# Comparing minimum optical phonon frequency, longitudinal speed of sound, lattice parameter a and Poisson's ratio among crystals of space group Pmm2 that contain nitrogen

The table below lists the calculated minimum optical phonon frequency, longitudinal speed of sound, lattice parameter a and Poisson's ratio of 11 crystals of space group Pmm2 that contain nitrogen, obtained with PET-OMAD-S in UPET 0.3.1.

```
crystal	min. optical phonon at Γ (cm⁻¹)	longitudinal speed of sound (km/s)	a (Å)	Poisson's ratio
HfTi3C2N2	164.6	8.0	3.07	0.22
NbVN2	252.8	8.8	2.75	0.22
TaNbN2	190.8	7.0	2.86	0.24
Ta5NbN6	116.3	6.4	2.93	0.24
Ta5MoN6	117.2	6.4	2.92	0.25
Ta3VW2N6	111.5	6.5	2.89	0.26
ZrTiTa2N4	126.9	6.6	2.99	0.26
GaIn3As3N	40.7	4.3	4.02	0.31
TaWMo2N4	115.7	6.5	2.88	0.31
Al4SbAs2N	53.6	5.4	3.82	0.32
GaInSbN	62.3	3.8	3.21	0.38
```

The Poisson's ratio and the minimum optical phonon frequency tend to run counter to each other, with a higher Poisson's ratio generally accompanied by a lower minimum optical phonon frequency. Still, there are departures from the trend, such as ZrTiTa2N4 and Ta5NbN6. Here ZrTiTa2N4 has the higher Poisson's ratio, at 0.26 against 0.24, while its minimum optical phonon frequency is higher, at 126.9 cm⁻¹ against 116.3 cm⁻¹. The mean Poisson's ratio is 0.23 among the 3 crystals that contain niobium and 0.29 among the rest.